### Crystals that contain cadmium: calculated band gaps

For 10 crystals that contain cadmium, the band gaps given below were obtained from PBE calculations performed in Quantum ESPRESSO 7.5. Before these calculations, all structures were relaxed with PBEsol. The column for mean atomic mass is derived from the formula and does not depend on the calculations.

| crystal | band gap (eV) | mean atomic mass (u) |
|---|---|---|
| Sc3Cd2AgSn3 (Amm2) | 0.00 | 92 |
| ZnCdO2 (P-4m2) | 0.00 | 52 |
| BaCdSnH2 (P3m1) | 0.00 | 74 |
| Cd6AsP3 (R-3m) | 0.00 | 84 |
| MnCdBi2 (P4/nmm) | 0.00 | 146 |
| BaCd2As2 (P-3m1) | 0.31 | 102 |
| Cd7Se2S5 (R3m) | 0.64 | 79 |
| ZnCd2Te3 (I-4m2) | 0.85 | 112 |
| ZnCdTe2 (I-42d) | 1.00 | 108 |
| GaCd2AgS4 (Pmn2_1) | 1.09 | 66 |

The band gap shows no systematic dependence on the mean atomic mass among these crystals. Band gaps from PBE are as a rule smaller than the measured values.